Young's modulus, elastic constant C44 and band gap of crystals that contain zinc from calculation

For 10 crystals that contain zinc, the table reports Young's modulus, elastic constant C44 and band gap. All entries come from PBEsol calculations run in the unnamed plane-wave code.

```
crystal	structure	Young's modulus (GPa)	C44 (GPa)	band gap (eV)
Zn2TeS	P3m1	70.2	22	0.2
Zn4CdS5	R3m	78.3	25	1.5
ZnCdSe2	P-4m2	55.6	29	0.7
ZnAlPSe	R3m	96.3	33	2.0
Zn3CdSe4	P-43m	64.2	33	1.0
BaHfZn2	P4/mmm	76.0	34	0.0
Zn3Te2Se	I-4m2	65.7	34	1.0
Lu4Zn2CuIr	R-3m	118.1	40	0.0
Mg5ZnS6	P4/mmm	133.1	54	1.2
TiZnNi2	Heusler	152.2	104	0.0
```

Sorting by Young's modulus shows a tendency: the higher the Young's modulus, the higher the elastic constant C44, with some departures. Zn4CdS5 and Zn3Te2Se run against this tendency: Zn4CdS5 has the higher Young's modulus of the two (78.3 GPa against 65.7 GPa), yet its elastic constant C44 is lower (25 GPa against 34 GPa).